# Calculated substitution energy, gap between filled and empty levels, change in volume per atom and distance to the site's neighbours of nitrogen-doped crystals that contain oxygen

The substitution energy, gap between filled and empty levels, change in volume per atom and distance to the site's neighbours given here for 11 nitrogen-doped crystals that contain oxygen come from PBE calculations in the unnamed code.

```
crystal     crystal structure                     defect  substitution energy (eV)  gap between filled and empty levels (eV)  change in volume (%)  mean distance to neighbours (Å)
LaGd3O6                    Pm  N-doped, cell of 30 atoms                      5.26                                      0.49                   0.5                             2.86
La2O3                  P6/mmm  N-doped, cell of 30 atoms                      5.38                                      0.47                   0.8                             2.52
Ba2SrHf3O9               Cmmm  N-doped, cell of 30 atoms                      5.38                                      0.67                   0.4                             2.16
Mg3ZnO4                  R-3m  N-doped, cell of 72 atoms                      5.87                                      0.34                   0.4                             2.16
Ba2ZrSnO6               Fm-3m  N-doped, cell of 40 atoms                      5.35                                      0.00                   0.6                             2.12
SrSnO3                   Imma  N-doped, cell of 40 atoms                      5.09                                      0.52                   0.7                             2.12
MgZn2O3                  Pmm2  N-doped, cell of 48 atoms                      5.24                                      0.21                   0.4                             2.02
Ba2HfTiO6                Amm2  N-doped, cell of 40 atoms                      5.09                                      0.76                   0.2                             1.98
SnSiO4                 C222_1  N-doped, cell of 24 atoms                      4.86                                      1.06                   0.9                             1.75
ZrHfSi2O8                 I-4  N-doped, cell of 24 atoms                      4.93                                      1.01                   0.8                             1.74
HfSiO4               I4_1/amd  N-doped, cell of 36 atoms                      5.26                                      0.71                   0.6                             1.72
```

Substitution energy and gap between filled and empty levels tend to run opposite ways: a higher substitution energy mostly means a smaller gap between filled and empty levels. N-doped Ba2SrHf3O9 and N-doped MgZn2O3 run against the tendency. N-doped Ba2SrHf3O9 has the higher substitution energy, 5.38 eV against 5.24 eV, yet the larger gap between filled and empty levels, 0.67 eV against 0.21 eV. The 3 crystals that contain silicon have a mean gap between filled and empty levels of 0.93 eV, the others one of 0.43 eV. Only neutral defects are considered, and atoms are exchanged with the pure elements in computing their energies.